**Calculated maximum atomic spin moment and formation energy for crystals of space group Fm-3m**

We calculate the maximum atomic spin moment and formation energy of 7 crystals of space group Fm-3m with PBEsol, running GPAW, and collect the results in this table. Unlike the other columns, the mean atomic mass follows from the formula rather than from the calculations.

```
crystal    mean atomic mass (u)  max. spin moment of an atom (μB)  formation energy (eV/atom)
Rb3CeF6                    51.1                              0.85                     −3.1090
GaRu3                      93.2                              0.91                      0.1157
Ba2VSbO6                   54.3                              1.74                     −2.3541
Fe3Co                      56.6                              2.55                     −0.0157
SrMn2PbO6                  50.1                              2.70                     −1.8460
MnFeNi6                    57.9                              3.07                     −0.0891
Na3CoF6                    24.2                              3.11                     −2.2782
```

In most cases, a crystal whose formation energy is higher also has a higher mean atomic mass. Compare SrMn2PbO6 with Ba2VSbO6: SrMn2PbO6 has a higher formation energy (−1.8460 eV/atom against −2.3541 eV/atom), and still its mean atomic mass is lower (50.1 u against 54.3 u).